For 6 crystals of space group R-3m that contain iridium, the formation energies were calculated with RPA@r2SCAN, using VASP 6.6.1, and are collected in the table that follows. All structures entered the calculations in the form obtained from an earlier relaxation with r2SCAN. The mean atomic mass is given for reference. It is determined by the formula rather than by the calculations.

| crystal | mean atomic mass (u) | formation energy (eV/atom) |
|---|---|---|
| PtIr | 194 | 0.07 |
| RhIr | 148 | -0.05 |
| IrRu | 147 | -0.04 |
| NiIr | 125 | 0.03 |
| Al2PtIr | 110 | -0.92 |
| RbIrS2 | 85 | -0.51 |

In most cases, the crystals whose mean atomic mass is higher are also those whose formation energy is higher. One exception is RhIr. Its mean atomic mass of 148 u exceeds the 125 u of NiIr, while its formation energy, at -0.05 eV/atom, is lower than that of NiIr, at 0.03 eV/atom.